### Density and volume per atom of crystals of space group P4/mmm

Here we look at 18 crystals of space group P4/mmm. Their density and volume per atom, given in the table, come from calculations with LDA carried out in CP2K. Only the mean atomic mass does not stem from the calculations, since the formula already determines it.

```
crystal    density (g/cm³)  volume per atom (Å³)  mean atomic mass (u)
GaAgO2                 7.1                 12.22                    52
CuPbBi2               11.5                 24.90                   172
ZrTiN2                 6.6                 10.46                    42
CoNiSi4                5.2                 12.33                    38
Zn3SnTe4               7.0                 24.37                   103
LaTi2CuO6              5.9                 11.15                    39
TiGe3O6                5.7                 10.57                    36
FeCo2Ni                9.3                 10.33                    58
YBi2ClO4               7.9                 16.00                    76
Ti2CN                  5.4                  9.34                    30
In2CoNi               10.0                 14.42                    87
AlInP2                 4.7                 18.05                    51
GaSb                   6.9                 22.89                    96
YSc7N8                 4.7                 11.31                    32
GaNi5P                 8.6                 10.86                    56
Al2AsP                 4.0                 16.70                    40
Zn2TeS                 6.3                 19.09                    73
SnPb3S4                7.5                 24.07                   109
```

There is a general tendency for the mean atomic mass to be higher in crystals whose volume per atom is larger, even if not every pair follows it. One exception is CoNiSi4 compared with FeCo2Ni. Its volume per atom of 12.33 Å³ exceeds the 10.33 Å³ of FeCo2Ni, while its mean atomic mass of 38 u is lower than the 58 u of FeCo2Ni. The same kind of reversal occurs for YSc7N8 relative to ZrTiN2. Here YSc7N8 is the crystal with the larger volume per atom, 11.31 Å³ as opposed to 10.46 Å³, while its mean atomic mass turns out to be lower than that of ZrTiN2 (32 u against 42 u). Of all the crystals in the table, CuPbBi2 has the largest volume per atom, 24.90 Å³, and Ti2CN the smallest, 9.34 Å³. The 4 crystals that contain titanium have a mean volume per atom of 10.38 Å³, while the others average 16.97 Å³.